This memo covers 6 point defects in crystals that contain germanium. For each one the table gives distance to the site's neighbours, substitution energy and change in volume per atom, as calculated with PET-OMat-S in UPET.

<table>
<tr><th>crystal</th><th>crystal structure</th><th>defect</th><th>mean distance to neighbours (Å)</th><th>substitution energy (eV)</th><th>change in volume (%)</th></tr>
<tr><td>W3Si5Ge</td><td>Cm</td><td>In-doped, cell of 27 atoms</td><td>2.74</td><td>2.331</td><td>2.5</td></tr>
<tr><td>Si6Ge</td><td>Cm</td><td>Sn-doped, cell of 28 atoms</td><td>2.56</td><td>0.495</td><td>1.6</td></tr>
<tr><td>NbGeSb</td><td>P4/nmm</td><td>Bi-doped, cell of 24 atoms</td><td>3.11</td><td>0.758</td><td>0.8</td></tr>
<tr><td>Ge4TeSe2S</td><td>R3m</td><td>As-doped, cell of 32 atoms</td><td>2.61</td><td>0.743</td><td>-0.9</td></tr>
<tr><td>Si2GeSn</td><td>P3m1</td><td>B-doped, cell of 36 atoms</td><td>2.23</td><td>0.451</td><td>-2.5</td></tr>
<tr><td>Ge</td><td>diamond</td><td>C-doped, cell of 32 atoms</td><td>2.11</td><td>2.191</td><td>-4.0</td></tr>
</table>

The distance to the site's neighbours is largest for Bi-doped NbGeSb, at 3.11 Å, and smallest for C-doped Ge, at 2.11 Å. In most cases a larger distance to the site's neighbours goes along with a larger change in volume per atom. Bi-doped NbGeSb and In-doped W3Si5Ge are a case where it does not hold. Bi-doped NbGeSb has 3.11 Å for distance to the site's neighbours and In-doped W3Si5Ge has 2.74 Å, yet the change in volume per atom of Bi-doped NbGeSb is smaller, at 0.8 % against 2.5 %.

We treat the defects as neutral and take the pure elements as the source and sink for exchanged atoms.